### Crystals of space group R3m that contain selenium: band gaps

This page collects 7 crystals of space group R3m that contain selenium together with their band gaps, which we calculated with WC using FLEUR. Structure relaxation was done separately with PBE+D3(BJ) before the calculations shown here. The mean atomic mass is included for reference and is fixed by the formula, not by any calculation.

| crystal | mean atomic mass (u) | band gap (eV) |
|---|---|---|
| BiSbTeSe2 | 123.26 | 0.289 |
| ReSeS | 99.08 | 0.000 |
| WSeS | 98.29 | 0.783 |
| InSe | 96.90 | 0.184 |
| GaSbTeSe2 | 95.41 | 0.000 |
| Ga2TeSe | 86.50 | 0.275 |
| MoSeS | 68.99 | 0.632 |

Taken as a group, the 3 crystals that contain sulfur have a mean band gap of 0.472 eV, the others one of 0.187 eV. In this table the band gap and the mean atomic mass show no clear relation to each other.